Calculated data: volume per atom, refractive index and density of 12 crystals that contain oxygen. Method: PBE+D3(BJ). Program: VASP. Mean atomic mass comes from the formula alone, not from the calculations.

| crystal | structure | volume per atom (Å³) | long-wavelength refractive index | density (g/cm³) | mean atomic mass (u) |
|---|---|---|---|---|---|
| LaY3I4O4 | I4mm | 23.9 | 2.224 | 5.65 | 81 |
| ZnSn5O6 | Pm | 17.5 | 2.726 | 5.97 | 63 |
| TeO3 | C2/m | 14.1 | 1.924 | 5.16 | 44 |
| MgSnO2 | I4mm | 17.0 | 2.065 | 4.27 | 44 |
| ZrTe2O8 | P-3m1 | 17.2 | 1.914 | 4.16 | 43 |
| TeSeO6 | C2 | 13.1 | 1.979 | 4.80 | 38 |
| MoO3 | Ama2 | 15.5 | 2.060 | 3.85 | 36 |
| RbHO | P2_1/m | 16.9 | 1.576 | 3.35 | 34 |
| LiNbSe2O7 | Cmcm | 13.4 | 2.147 | 4.16 | 34 |
| SeO3 | C2/m | 12.1 | 2.029 | 4.34 | 32 |
| Li2TeO3 | Cmm2 | 13.7 | 1.945 | 3.82 | 32 |
| MgCdH4O4 | C2/m | 9.0 | 1.764 | 3.79 | 20 |

There is a tendency here. Crystals with a higher refractive index usually have a higher density. Compare LiNbSe2O7 with TeO3. LiNbSe2O7 has the higher refractive index (2.147 against 1.924), but its density is lower (4.16 g/cm³ against 5.16 g/cm³). For TeO3 and Li2TeO3, the refractive index is close (1.924, 1.945). The density is 5.16 g/cm³ for TeO3 and 3.82 g/cm³ for Li2TeO3.